## Computed distance to the site's neighbours and change in volume per atom across point defects in crystals that contain indium

Listed below are the distance to the site's neighbours and change in volume per atom of 10 point defects in crystals that contain indium. The numbers come from calculations with PBEsol as the method and VASP as the code.

```
crystal,crystal structure,defect,mean distance to neighbours (Å),change in volume (%)
Y4AlInN6,P3m1,16.7% C,2.41,1.80
ScAl2InN4,R3m,"Ge-doped, cell of 32 atoms",2.19,-1.41
In2HgTe4,I-4,10% Zr,2.76,0.75
GaInAs2,Cm,12.5% Ge,2.51,0.97
GaInO3,P6_3/mmc,16.7% Ge,1.97,-1.10
InAs,zinc blende,"Au-doped, cell of 32 atoms",2.50,-1.27
Li2InNi,F-43m,"Zn-doped, cell of 32 atoms",2.59,-0.32
Ga4In2As3N3,Cm,16.7% S,2.51,-0.48
GaInSb2,R3m,"25% Zn, −1.5% biaxial strain in the (0001) plane",2.61,-1.77
Ti2InN3,P-3m1,"C-doped, cell of 24 atoms",2.21,0.59
```

Sorting by change in volume per atom does not put the distance to the site's neighbours values into any recognisable order. The largest change in volume per atom in this set belongs to Y4AlInN6 with 16.7% C (1.80 %) and the smallest to GaInSb2 with 25% Zn (-1.77 %).